Crystals of three elements: formation energy and density

The table below lists the formation energy and density of 12 crystals of three elements, all calculated at the r2SCAN level with VASP.

```
crystal                    formation energy (eV/atom)  density (g/cm³)
Si3CO8 (P3)                                    -2.452             2.36
K2TiCl6 (P2_1/c)                               -2.072             2.37
K2MgI4 (I4/mmm)                                -1.571             3.44
AlGa3P4 (Cm)                                   -0.567             3.68
YAsO3 (R3m)                                    -2.640             4.05
HfTi3Si4 (Pm)                                  -0.804             5.88
TiSnO3 (cubic perovskite)                      -2.393             5.94
CdHgS2 (R3m)                                   -0.493             6.07
InBN2 (P-4m2)                                  -0.097             6.36
NbMoN2 (Pmma)                                  -0.868             8.65
AlAg2Pd (F-43m)                                -0.266             9.16
Ag5PdSn2 (Pmm2)                                -0.070            10.03
```

The extremes of density are found in Ag5PdSn2 (10.03 g/cm³) and Si3CO8 (2.36 g/cm³). On the whole, crystals with a higher formation energy also have a higher density, though the tendency is not without exceptions.

Compare K2TiCl6 with YAsO3. With -2.072 eV/atom against -2.640 eV/atom, K2TiCl6 has a higher formation energy, yet its density of 2.37 g/cm³ is lower than the 4.05 g/cm³ of YAsO3. Another case of this kind concerns AlGa3P4 and TiSnO3. Although the formation energy of AlGa3P4 is higher (-0.567 eV/atom, as opposed to -2.393 eV/atom for TiSnO3), its density is lower, namely 3.68 g/cm³ against 5.94 g/cm³.